# Table of density and volume per atom for elemental crystals

For 9 elemental crystals we calculated the density and volume per atom with BLYP, using VASP, and the results are collected in the following table.

| crystal | structure | density (g/cm³) | volume per atom (Å³) |
|---|---|---|---|
| Cs | fcc | 1.8 | 123.99 |
| Rb | Pm-3m | 1.3 | 110.89 |
| Pb | diamond | 7.3 | 47.40 |
| In | C2/m | 6.1 | 31.09 |
| Sn | C2/m | 6.4 | 30.89 |
| Li | bcc | 0.6 | 19.92 |
| Au | hcp | 16.7 | 19.57 |
| Ti | P6_3/mmc | 4.4 | 17.90 |
| Be | P6_3/mmc | 1.9 | 7.92 |

Of the crystals in the table, Cs has the largest volume per atom, at 123.99 Å³, and Be has the smallest volume per atom, at 7.92 Å³. Knowing the density of a crystal here tells us little about its volume per atom. The density follows directly from two numbers, the mean atomic mass and the volume per atom: it is the first divided by the second. Taking the mass in u and the volume in Å³, a factor of 1.6605 turns this into g/cm³.